The table lists shear modulus, volume per atom and transverse speed of sound for 16 crystals that contain aluminium. All values were calculated at the PET-OMat-S level with UPET.

\begin{tabular}{lrrrr}
\hline
crystal & structure & shear modulus (GPa) & volume per atom (Å³) & transverse speed of sound (km/s) \\
\hline
TiAl2W3C2 & P3m1 & 100.84 & 13.494 & 3.1 \\
Al2FeCo3 & P-3m1 & 99.80 & 11.572 & 3.8 \\
MnAlCo2 & P4/mmm & 97.09 & 11.527 & 3.7 \\
Al6NiCu2Ru3 & Cmmm & 91.13 & 13.233 & 3.7 \\
AlWN2 & P3m1 & 87.92 & 11.230 & 3.2 \\
Al4PN3 & P-43m & 82.82 & 12.852 & 5.3 \\
Al3CdNi12 & P4/mmm & 71.88 & 11.662 & 3.0 \\
TaAlPt & half-Heusler & 68.24 & 18.586 & 2.4 \\
Al2CuAg & R3m & 44.65 & 15.502 & 2.7 \\
ZrAl2Sn & Pmm2 & 42.58 & 20.370 & 2.8 \\
Al5Ga2InAs2P6 & P1 & 41.63 & 22.155 & 3.5 \\
Al5Ni & C2/m & 35.86 & 14.893 & 3.2 \\
Al3Ga2As2N3 & Cm & 31.04 & 14.978 & 2.6 \\
Al2GaInSbAs3 & Pm & 30.78 & 26.630 & 2.6 \\
Li2AlGa2Ge & P1 & 21.16 & 17.847 & 2.3 \\
AlAuTe2 & P3m1 & 9.54 & 31.619 & 1.2 \\
\hline
\end{tabular}

Crystals with a higher shear modulus tend to have a smaller volume per atom. TiAl2W3C2 and AlWN2 do not follow this tendency. The shear modulus of TiAl2W3C2 is higher (100.84 GPa vs. 87.92 GPa), yet its volume per atom is larger than that of AlWN2 (13.494 Å³ vs. 11.230 Å³). Likewise, TaAlPt (shear modulus 68.24 GPa, volume per atom 18.586 Å³) and Al5Ni (shear modulus 35.86 GPa, volume per atom 14.893 Å³) do not follow the tendency: TaAlPt has the higher shear modulus, but its volume per atom is larger.